**Calculated density of states near the Fermi level and substitution energy of copper-doped crystals**

The table below lists the density of states near the Fermi level and substitution energy of 18 copper-doped crystals, which I calculated with HSE06 in the unnamed plane-wave code.

```
crystal	crystal structure	defect	DOS within 0.4 eV of the Fermi level (states/eV per atom)	substitution energy (eV)
AlPt3	P4/mbm	Cu-doped, cell of 32 atoms	0.371	0.2
AuSn	NiAs type	Cu-doped, cell of 32 atoms	0.288	0.2
TaCo3	Cu3Au type	Cu-doped, cell of 32 atoms	0.365	0.3
Ti	hcp	Cu-doped, cell of 36 atoms	0.662	0.4
Nb3Au2	I4/mmm	Cu-doped, cell of 25 atoms	0.489	0.5
Ba3Zn2Au2P4	P-3m1	Cu-doped, cell of 44 atoms	0.056	0.5
In3Au4Sn3	P3m1	Cu-doped, cell of 30 atoms	0.316	0.5
Ta3Au	Pm-3n	Cu-doped, cell of 32 atoms	0.825	0.5
TiAu	P4/nmm	Cu-doped, cell of 32 atoms	0.386	0.6
V3Co	Pm-3n	Cu-doped, cell of 32 atoms	0.646	0.8
Ba3Al3Ga2	P6_3/mmc	Cu-doped, cell of 32 atoms	0.350	1.0
PtMo3	Pm-3n	Cu-doped, cell of 32 atoms	0.748	1.0
Pd2Si	P-62m	Cu-doped, cell of 27 atoms	0.142	1.1
Ir3W	P6_3/mmc	Cu-doped, cell of 24 atoms	0.423	1.2
AlPt	P2_13	Cu-doped, cell of 32 atoms	0.089	1.6
PtSi	Pnma	Cu-doped, cell of 32 atoms	0.209	1.9
AlRu	CsCl type	Cu-doped, cell of 32 atoms	0.618	2.8
RuSi	CsCl type	Cu-doped, cell of 32 atoms	0.163	3.3
```

The density of states near the Fermi level and the substitution energy do not appear to be related in any clear way here. I find a mean substitution energy of 2.1 eV for the 3 crystals that contain silicon, and 0.8 eV for the rest.

The defect energies are for neutral defects, taking the pure elements as the source and sink of exchanged atoms.